Crystals of four elements and their computed volume per atom and density

Calculations with SevenNet-0 in SevenNet supply the volume per atom and density of 19 crystals of four elements, and the table collects the results. While the other values are calculated, the mean atomic mass simply follows from the chemical formula of each crystal.

```json
[
  {"crystal": "Sc3Si2N3O4", "structure": "I-4m2", "volume per atom (Å³)": 9.69, "mean atomic mass (u)": 24.75, "density (g/cm³)": 4.24},
  {"crystal": "HfTiSi2O8", "structure": "Immm", "volume per atom (Å³)": 9.82, "mean atomic mass (u)": 34.21, "density (g/cm³)": 5.78},
  {"crystal": "HfTi3CN3", "structure": "P4mm", "volume per atom (Å³)": 10.38, "mean atomic mass (u)": 47.02, "density (g/cm³)": 7.52},
  {"crystal": "ZnAlInO4", "structure": "R3m", "volume per atom (Å³)": 11.66, "mean atomic mass (u)": 38.74, "density (g/cm³)": 5.52},
  {"crystal": "TiCd2GeO6", "structure": "R3", "volume per atom (Å³)": 12.08, "mean atomic mass (u)": 44.13, "density (g/cm³)": 6.07},
  {"crystal": "CaLi2Ta2O7", "structure": "I4/mmm", "volume per atom (Å³)": 12.08, "mean atomic mass (u)": 43.99, "density (g/cm³)": 6.05},
  {"crystal": "W2Mo4Si3C3", "structure": "P321", "volume per atom (Å³)": 12.91, "mean atomic mass (u)": 72.65, "density (g/cm³)": 9.34},
  {"crystal": "HfTi2Pb3O9", "structure": "Cmm2", "volume per atom (Å³)": 13.79, "mean atomic mass (u)": 69.32, "density (g/cm³)": 8.35},
  {"crystal": "ZnSi2SnO6", "structure": "C2/c", "volume per atom (Å³)": 13.91, "mean atomic mass (u)": 33.63, "density (g/cm³)": 4.01},
  {"crystal": "Ca2ZrTiO6", "structure": "P4mm", "volume per atom (Å³)": 14.18, "mean atomic mass (u)": 31.52, "density (g/cm³)": 3.69},
  {"crystal": "Ba2HfRuO6", "structure": "P4/mmm", "volume per atom (Å³)": 14.19, "mean atomic mass (u)": 65.02, "density (g/cm³)": 7.61},
  {"crystal": "CuIrWMo", "structure": "Pmm2", "volume per atom (Å³)": 14.47, "mean atomic mass (u)": 133.89, "density (g/cm³)": 15.36},
  {"crystal": "CoPt3Si3Ge", "structure": "Pm", "volume per atom (Å³)": 14.80, "mean atomic mass (u)": 100.13, "density (g/cm³)": 11.23},
  {"crystal": "NiAuPd4Sn2", "structure": "Pmmm", "volume per atom (Å³)": 16.43, "mean atomic mass (u)": 114.85, "density (g/cm³)": 11.60},
  {"crystal": "W2GeSnO10", "structure": "Pm", "volume per atom (Å³)": 18.20, "mean atomic mass (u)": 51.36, "density (g/cm³)": 4.68},
  {"crystal": "LiGa2AgS4", "structure": "I-42m", "volume per atom (Å³)": 21.19, "mean atomic mass (u)": 47.81, "density (g/cm³)": 3.75},
  {"crystal": "TiCu4GeSe6", "structure": "Cm", "volume per atom (Å³)": 22.26, "mean atomic mass (u)": 70.71, "density (g/cm³)": 5.27},
  {"crystal": "MgZn2CdSe4", "structure": "Cm", "volume per atom (Å³)": 26.00, "mean atomic mass (u)": 72.92, "density (g/cm³)": 4.66},
  {"crystal": "Rb2NbAsP", "structure": "Immm", "volume per atom (Å³)": 30.64, "mean atomic mass (u)": 73.95, "density (g/cm³)": 4.01}
]
```

The table suggests that the volume per atom follows the mean atomic mass in the same direction, so that a higher mean atomic mass generally goes along with a larger volume per atom. Compare HfTi3CN3 with Ca2ZrTiO6: HfTi3CN3 has the higher mean atomic mass, 47.02 u against 31.52 u, while its volume per atom of 10.38 Å³ is smaller than the 14.18 Å³ of Ca2ZrTiO6. A mean volume per atom of 12.96 Å³ is found for the 10 crystals that contain oxygen, against 18.79 Å³ for all the rest. Although W2Mo4Si3C3 and MgZn2CdSe4 hardly differ in mean atomic mass (72.65 u and 72.92 u), they are clearly apart in volume per atom, the values being 12.91 Å³ for W2Mo4Si3C3 and 26.00 Å³ for MgZn2CdSe4.